This report covers 11 crystals that contain silicon. For each of them I calculated the maximum zone-centre phonon frequency without LO shift, density and volume per atom with MACE-MPA-0 in MACE, and the table gives the values.

| crystal | structure | max. phonon at Γ, no LO shift (cm⁻¹) | density (g/cm³) | volume per atom (Å³) |
|---|---|---|---|---|
| HfSiS4 | I4_1/amd | 521.32 | 4.38 | 21.152 |
| TiVSi4 | F222 | 410.80 | 4.42 | 13.220 |
| ZrSi2GeO8 | Imm2 | 887.12 | 4.93 | 9.759 |
| In6SiS | P-6m2 | 268.32 | 5.12 | 30.343 |
| Zn4SiSnO8 | P2/m | 747.06 | 5.93 | 10.735 |
| Hf2Ti5NbSi8 | Pmm2 | 369.32 | 6.08 | 15.602 |
| La2MgSiO6 | R-3 | 704.96 | 6.26 | 11.309 |
| Co3Ni4Si4 | P3m1 | 400.89 | 6.92 | 11.435 |
| Zn2CuAuSi2 | F222 | 340.18 | 7.89 | 15.704 |
| TaMoSi2Ge2 | Amm2 | 319.81 | 8.94 | 14.808 |
| Ti2W2SiGe | P4mm | 365.56 | 9.86 | 15.832 |

I see a general tendency for a larger volume per atom to go with a lower maximum zone-centre phonon frequency without LO shift. The trend fails for HfSiS4 and TaMoSi2Ge2. HfSiS4 leads in volume per atom, 21.152 Å³ to 14.808 Å³, and yet its maximum zone-centre phonon frequency without LO shift of 521.32 cm⁻¹ is higher than the 319.81 cm⁻¹ of TaMoSi2Ge2. The volume per atom of La2MgSiO6, 11.309 Å³, is close to that of Co3Ni4Si4, 11.435 Å³. The maximum zone-centre phonon frequency without LO shift is not, since I get 704.96 cm⁻¹ and 400.89 cm⁻¹.